# Calculated minimum direct gap, volume per atom and density for crystals that contain phosphorus

The rows hold 8 crystals that contain phosphorus. Their minimum direct gap, volume per atom and density are calculated values, obtained with PBE in GPAW. Unlike the other values, mean atomic mass is taken directly from the formula.

| crystal | structure | minimum direct gap (eV) | volume per atom (Å³) | mean atomic mass (u) | density (g/cm³) |
|---|---|---|---|---|---|
| KNa2PS4 | I-42m | 2.58 | 25.743 | 31 | 1.970 |
| AlP | wurtzite | 2.34 | 20.926 | 29 | 2.300 |
| NaSrP | P-62m | 1.24 | 25.672 | 47 | 3.053 |
| AlIn3P4 | Pmm2 | 0.98 | 24.788 | 62 | 4.148 |
| B4SbP3 | P-43m | 0.97 | 13.221 | 32 | 4.049 |
| CuP2 | P2_1/c | 0.86 | 16.439 | 42 | 4.226 |
| Pt3PO4F3 | R3 | 0.63 | 16.318 | 67 | 6.820 |
| Ga4SbAs2P | I-42m | 0.24 | 24.618 | 73 | 4.903 |

Sort the rows by density, and the minimum direct gap mostly falls. AlIn3P4 and B4SbP3 go against this. AlIn3P4 has the higher density (4.148 g/cm³ against 4.049 g/cm³) but the larger minimum direct gap (0.98 eV against 0.97 eV). No crystal in the table exceeds Pt3PO4F3 in density, at 6.820 g/cm³. None falls below KNa2PS4, at 1.970 g/cm³.